Here are 11 crystals of space group Pmma, each with its lattice parameter b, lattice parameter a and entropy at 298 K as calculated by PBEsol. The calculations were run in VASP.

```
crystal   b (Å)  a (Å)  entropy at 298 K (J/(K·mol of atoms))
CdAu     3.0641   4.76                                   49.0
MgCd     3.2053   4.92                                   39.9
TaPt     2.7757   4.62                                   38.4
PtRe     2.7251   4.43                                   36.6
PtW      2.7338   4.47                                   35.6
NbPt     2.7684   4.59                                   35.1
IrW      2.7586   4.45                                   34.4
PtMo     2.7177   4.46                                   32.6
VPt      2.6683   4.35                                   31.8
IrMo     2.7466   4.41                                   31.8
SiGe     3.9244   3.92                                   25.8
```

The highest entropy at 298 K belongs to CdAu (49.0 J/(K·mol of atoms)), while SiGe has the lowest (25.8 J/(K·mol of atoms)). The entropy at 298 K and the lattice parameter a are broadly linked, in that crystals with a higher entropy at 298 K mostly show a larger lattice parameter a. Compare PtRe and NbPt: the entropy at 298 K is higher for PtRe (36.6 J/(K·mol of atoms), against 35.1 J/(K·mol of atoms)), while the lattice parameter a is smaller (4.43 Å, against 4.59 Å). Consider VPt 31.8 J/(K·mol of atoms), NbPt 35.1 J/(K·mol of atoms), TaPt 38.4 J/(K·mol of atoms). As one element is replaced by the next heavier member of its group, the entropy at 298 K increases each time.